Band gaps of crystals of four elements

The band gaps shown for these 14 crystals of four elements are calculated values, obtained with DSH in VASP. The structures themselves come from an earlier relaxation with PBEsol. One column stands apart: the mean atomic mass follows from the composition, not from the calculations.

```
crystal       structure  mean atomic mass (u)  band gap (eV)
Zn2Cd2SnTe5          Cc                   111            1.6
Zn2Cd2SnTe5          Cm                   111            1.3
Zn2Cd2SnTe5          P1                   111            1.5
Mg2ZnPbTe4           Cm                   104            1.8
Mg2ZnHgTe4           Cm                   103            2.1
Mg2ZnCdTe4           Cm                    92            2.8
Al3In2As4P         Imm2                    64            2.1
ZnSiAsP      I2_12_12_1                    50            1.8
AlAg2BS4            I-4                    48            3.7
Zr2HfTiO8          C222                    45            5.8
YSc2InN4           P2/m                    44            2.0
Sc2GaInN4          P2/m                    41            3.2
Sc2AlInN4          P2/m                    36            2.9
Na2AlBS4            I-4                    27            5.5
```

In most rows, band gap and mean atomic mass pull in opposite directions: a larger band gap usually comes with a lower mean atomic mass. One pair that goes against it is Mg2ZnHgTe4 and ZnSiAsP. Although Mg2ZnHgTe4 has the larger band gap, 2.1 eV compared with 1.8 eV, its mean atomic mass of 103 u is higher than the 50 u of ZnSiAsP. Of all the crystals listed, Zr2HfTiO8 has the largest band gap (5.8 eV) and Zn2Cd2SnTe5 (Cm) the smallest band gap (1.3 eV).